Summary of effective electron mass, minimum direct gap and formation energy for crystals of space group R3

We calculated the effective electron mass, minimum direct gap and formation energy of 12 crystals of space group R3 with PBEsol, using VASP, and the results are given below.

\begin{tabular}{lrrr}
\hline
crystal & electron mass (mₑ) & minimum direct gap (eV) & formation energy (eV/atom) \\
\hline
AlGa5N6 & 0.2 & 2.3 & -0.7733 \\
Pt4SbP7 & 0.2 & 1.3 & -0.6682 \\
Mg6TeSeS4 & 0.2 & 2.6 & -1.2640 \\
YGaIn2O6 & 0.3 & 2.3 & -2.2042 \\
Ga2BN3 & 0.3 & 2.6 & -0.6120 \\
ZrZn2GeO6 & 0.3 & 3.1 & -2.1373 \\
Al2Ga5BiO12 & 0.5 & 2.6 & -2.0884 \\
Y2ScGaO6 & 0.5 & 4.3 & -3.1481 \\
TaNbAg2O6 & 0.6 & 1.7 & -1.9887 \\
Al3GaS6 & 0.7 & 2.1 & -0.9664 \\
La5YO9 & 1.2 & 3.9 & -3.5315 \\
Ca2VBO6 & 4.6 & 2.9 & -2.6937 \\
\hline
\end{tabular}

For minimum direct gap, the extremes were Y2ScGaO6 at 4.3 eV and Pt4SbP7 at 1.3 eV. Crystals with a higher formation energy mostly had a smaller minimum direct gap. Ga2BN3 and TaNbAg2O6 went against this. Ga2BN3 had the higher formation energy, -0.6120 eV/atom against -1.9887 eV/atom, but its minimum direct gap, 2.6 eV, was larger than the 1.7 eV of TaNbAg2O6.